For each of 10 films that contain nitrogen, the table gives band gap and ionisation energy. The values come from calculations with PBEsol, carried out in GPAW. All structures had been relaxed with PBE before these calculations.

| crystal | crystal structure | film | band gap (eV) | ionisation energy (eV) |
|---|---|---|---|---|
| GaAlN2(11-20) | P3m1 | 6.3 Å | 2.20 | 5.9 |
| GaInN2(11-20) | – | 7 Å, Ga at the surface | 0.82 | 5.7 |
| Ga2PN(11-20) | – | 8 Å, N at the surface | 0.85 | 5.2 |
| MgSnN2(11-20) | P3m1 | 8.6 Å | 0.19 | 5.1 |
| AlGaAsN(11-20) | R3m | 5.4 Å | 0.25 | 5.1 |
| Ga3InN4(10-10) | – | 11 Å, In at the surface | 0.42 | 4.9 |
| InBPN(11-20) | R3m | 10.2 Å | 0.23 | 4.8 |
| Sc2InN3(10-10) | P-3m1 | 11.3 Å | 0.35 | 3.8 |
| LiYNCl(11-20) | R3m | 7.0 Å | 2.03 | 3.7 |
| ScN(001) | rock salt | 4.5 Å | 0.44 | 3.4 |

The highest ionisation energy in the table belongs to GaAlN2(11-20) (5.9 eV), the lowest ionisation energy to ScN(001) (3.4 eV). In this set, the band gap shows no clear dependence on the ionisation energy. Among the 5 crystals that contain gallium, the ionisation energy averages 5.4 eV. The other crystals average 4.2 eV.